**Log entry: distance to the site's neighbours and change in volume per atom of point defects in crystals that contain titanium**

Here are distance to the site's neighbours and change in volume per atom for 12 point defects in crystals that contain titanium. All values come from GFN1-xTB calculations run in tblite 0.8.0.

```json
[
  {"crystal": "Ti8C5", "crystal structure": "R-3m", "defect": "P-doped, cell of 26 atoms", "mean distance to neighbours (Å)": 2.3198, "change in volume (%)": 4.36},
  {"crystal": "Ti8CN7", "crystal structure": "Cmmm", "defect": "7.14% P", "mean distance to neighbours (Å)": 2.3285, "change in volume (%)": 4.22},
  {"crystal": "Ti4WC5", "crystal structure": "R-3m", "defect": "5% S", "mean distance to neighbours (Å)": 2.2738, "change in volume (%)": 2.32},
  {"crystal": "TiC", "crystal structure": "rock salt", "defect": "Bi-doped, cell of 32 atoms", "mean distance to neighbours (Å)": 2.2326, "change in volume (%)": 1.64},
  {"crystal": "Ti4C3N", "crystal structure": "R-3m", "defect": "B-doped, cell of 32 atoms", "mean distance to neighbours (Å)": 2.1649, "change in volume (%)": 1.05},
  {"crystal": "Ti2C", "crystal structure": "Fd-3m", "defect": "12.5% B", "mean distance to neighbours (Å)": 2.1772, "change in volume (%)": 0.82},
  {"crystal": "TiN", "crystal structure": "rock salt", "defect": "12.5% Sc", "mean distance to neighbours (Å)": 2.1308, "change in volume (%)": 0.27},
  {"crystal": "HfTi4N5", "crystal structure": "I4/m", "defect": "16.7% Zr", "mean distance to neighbours (Å)": 2.1437, "change in volume (%)": -0.03},
  {"crystal": "Ti2CN", "crystal structure": "R-3m", "defect": "7.14% Mo", "mean distance to neighbours (Å)": 2.1722, "change in volume (%)": -0.06},
  {"crystal": "TiS", "crystal structure": "WC type", "defect": "P-doped, cell of 54 atoms", "mean distance to neighbours (Å)": 2.5295, "change in volume (%)": -0.08},
  {"crystal": "Ti3CN2", "crystal structure": "P-3m1", "defect": "8.33% Mo", "mean distance to neighbours (Å)": 2.1153, "change in volume (%)": -0.62},
  {"crystal": "Ti", "crystal structure": "hcp", "defect": "5.56% Ga", "mean distance to neighbours (Å)": 2.9533, "change in volume (%)": -2.34}
]
```

Knowing the change in volume per atom here doesn't tell you much about the distance to the site's neighbours. The distance to the site's neighbours runs from 2.1153 Å for Ti3CN2 with 8.33% Mo up to 2.9533 Å for Ti with 5.56% Ga.